**Mean nearest-neighbour distance and maximum atomic spin moment for a set of films that contain ruthenium**

For 6 films that contain ruthenium, the table gives mean nearest-neighbour distance and maximum atomic spin moment as calculated with PBEsol in Quantum ESPRESSO.

| crystal | crystal structure | film | mean nearest-neighbour distance (Å) | max. spin moment of an atom (μB) |
|---|---|---|---|---|
| TiRuO4(100) | Cmmm | 6.5 Å | 1.87 | 0.01 |
| Co2Cu3Ru(11-20) | – | 7 Å, Ru at the surface | 2.41 | 1.80 |
| Co3Ru(0001) | P6_3/mmc | 8.0 Å | 2.44 | 1.57 |
| CrRu2Si(110) | Heusler | 4.1 Å | 2.47 | 2.03 |
| Al6Co2NiRu3(10-10) | P-3m1 | 10.7 Å | 2.47 | 0.98 |
| FeRu(0001) | – | 8 Å, Fe at the surface | 2.54 | 2.56 |

The mean nearest-neighbour distance ranges from 1.87 Å for TiRuO4(100) to 2.54 Å for FeRu(0001). The maximum atomic spin moment mostly rises with the mean nearest-neighbour distance: a larger mean nearest-neighbour distance tends to mean a larger maximum atomic spin moment. Compare Al6Co2NiRu3(10-10) with Co2Cu3Ru(11-20): mean nearest-neighbour distance 2.47 Å against 2.41 Å, maximum atomic spin moment 0.98 μB against 1.80 μB. The mean nearest-neighbour distance of Al6Co2NiRu3(10-10) is larger, and still its maximum atomic spin moment is smaller.